## Computed minimum direct gaps of selected crystals of three elements

This table holds calculated minimum direct gaps for 10 crystals of three elements. The calculations used MS2 as implemented in GPAW. All structures had been relaxed with PBEsol prior to the calculations. Mean atomic mass is taken from the formula, not from the calculations.

```
crystal          structure  minimum direct gap (eV)  mean atomic mass (u)
RbTlBr4             P2_1/c                      1.5                 101.6
InAlN2               I-42d                      1.5                  42.5
CsLi2Cl3              Cmcm                      6.3                  42.2
SrTiO3    cubic perovskite                      2.7                  36.7
ScGaN2                R-3m                      3.2                  35.7
LuAl3O6                 R3                      5.6                  35.2
CuScO2            P6_3/mmc                      2.3                  35.1
LiBeAs              P4/nmm                      1.6                  30.3
LiZnN         half-Heusler                      0.7                  28.8
Na3LiS4              P-3m1                      2.0                  25.5
```

LiZnN sits at the bottom in minimum direct gap with 0.7 eV. CsLi2Cl3 sits at the top with 6.3 eV. Across these crystals, the minimum direct gap does not follow the mean atomic mass in any clear way. Although InAlN2 and CsLi2Cl3 are close in mean atomic mass (42.5 u and 42.2 u), the minimum direct gap of InAlN2 is 1.5 eV and that of CsLi2Cl3 is 6.3 eV.